## Volume per atom, density of states near the Fermi level and Fermi velocity for crystals of two elements, as calculated

The following table holds 9 crystals of two elements. For each of them the volume per atom, density of states near the Fermi level and Fermi velocity were calculated with vdW-DF-cx, and the program used was SIESTA 5.4.2.

```
crystal,volume per atom (Å³),DOS within 0.2 eV of the Fermi level (states/eV per atom),mean Fermi velocity (×10⁵ m/s)
CuPd (CsCl type),13.12,0.912,3.2
TaGe (zinc blende),24.31,0.810,3.9
NiSe2 (CdI2 type),18.23,0.507,5.0
InSe (zinc blende),35.19,0.545,5.2
SnTe2 (R-3m),31.69,0.739,5.4
ScGa3 (Cu3Au type),17.05,0.411,7.0
AlCu (NiAs type),13.52,0.245,7.9
GePb (zinc blende),32.77,0.176,8.0
TlBi2 (P6/mmm),31.97,0.488,10.5
```

Of all the crystals in the table, CuPd has the highest density of states near the Fermi level, 0.912 states/eV per atom, and GePb the lowest, 0.176 states/eV per atom. In most of the table, the density of states near the Fermi level falls as the Fermi velocity rises, so that a higher Fermi velocity tends to come with a lower density of states near the Fermi level. SnTe2 and NiSe2 go against this. Although SnTe2 has the higher Fermi velocity of the two (5.4 ×10⁵ m/s and 5.0 ×10⁵ m/s), its density of states near the Fermi level of 0.739 states/eV per atom is higher than the 0.507 states/eV per atom of NiSe2. Likewise, TlBi2 has a higher Fermi velocity than AlCu (10.5 ×10⁵ m/s and 7.9 ×10⁵ m/s), while its density of states near the Fermi level is higher: 0.488 states/eV per atom for TlBi2 and 0.245 states/eV per atom for AlCu.